For each of 10 point defects in crystals that contain tantalum, the change in volume per atom, distance to the site's neighbours and density of states near the Fermi level were calculated with PBE using VASP 6.6.1 and are given in the table below.

```
crystal  crystal structure                                                                defect  change in volume (%)  mean distance to neighbours (Å)  DOS within 0.4 eV of the Fermi level (states/eV per atom)
ScTaMo4              F-43m                                             W-doped, cell of 24 atoms                 -0.59                           3.1292                                                       0.57
TiTaAl4               Imma                                            Sn-doped, cell of 24 atoms                  2.08                           2.8828                                                       0.50
TaMoN2               P-3m1                                                               5.56% C                  0.29                           2.2063                                                       0.37
TiTaMo6             P4/mmm                                            Pb-doped, cell of 32 atoms                  1.49                           2.8291                                                       0.70
TaNb                P4/nmm                                                              6.25% Hf                  0.49                           2.9242                                                       1.38
TaNbCo6             P4/mmm                                            Ti-doped, cell of 32 atoms                 -0.60                           2.5478                                                       1.13
Ta                     bcc                                             V-doped, cell of 32 atoms                 -0.74                           2.8205                                                       1.31
TaP                WC type  Mo-doped, −1.2% biaxial strain in the (0001) plane, cell of 36 atoms                 -0.44                           2.5064                                                       0.18
TaW                   Cmmm                                                                25% Mo                 -0.23                           2.8059                                                       0.73
TiTaSi4               F222                                                                25% Nb                  0.07                           2.7042                                                       0.29
```

The extremes of change in volume per atom are 2.08 % for Sn-doped TiTaAl4 and -0.74 % for V-doped Ta. In this table, the distance to the site's neighbours and the change in volume per atom show no clear relation. With a distance to the site's neighbours of 2.8291 Å for Pb-doped TiTaMo6 and 2.8205 Å for V-doped Ta, the two are almost equal in distance to the site's neighbours. Their change in volume per atom, at 1.49 % and -0.74 %, is not.